## Table of elastic constant C33, elastic constant C13, band gap and Debye temperature for crystals that contain gallium

Here you will find 18 crystals that contain gallium, each with its elastic constant C33, elastic constant C13, band gap and Debye temperature as calculated in the unnamed code at the PBE level.

```
crystal      structure  C33 (GPa)  C13 (GPa)  band gap (eV)  elastic Debye temperature (K)
GaInO3             R32        245      106.3            1.4                          473.2
ScGaN2            P3m1        196      106.0            2.1                          511.1
LaAl2GaO6           R3        306       89.5            3.7                          572.2
Ga2O3              R-3        236       73.4            2.4                          551.7
LaGaBi2O6           R3         85       62.4            2.5                          280.5
Sr3GaN3         P6_3/m        118       40.3            0.6                          352.0
Ga3SbAs2         I-4m2         87       37.3            0.0                          290.9
Al2GaInSb4       P-4m2         69       32.3            0.3                          245.1
Ga3AsP2           P3m1        151       31.2            0.9                          387.9
Ga2InAs2P         P3m1        126       29.3            0.0                          304.2
GaIn4Sb5         I-4m2         57       28.6            0.0                          197.2
Ga4SbAsP2          R3m        129       28.2            0.0                          322.7
Ga2HgS4          P-42m         58       28.1            1.2                          250.2
Ga7Sb3AsP3          R3        124       26.5            0.4                          317.6
GaPO4              I-4         56       22.6            4.7                          343.2
AlGa2In2Sb5        R3m         83       21.8            0.0                          220.6
GaInCdSe4          I-4         42       21.0            1.1                          194.7
GaInSb2            R3m         81       20.8            0.0                          211.2
```

In general, where the Debye temperature is higher, the elastic constant C33 is higher too, with some exceptions. It does not hold for GaPO4 and LaGaBi2O6. Here the crystal with the higher Debye temperature, GaPO4 (343.2 K against 280.5 K), is also the one whose elastic constant C33 is lower (56 GPa against 85 GPa).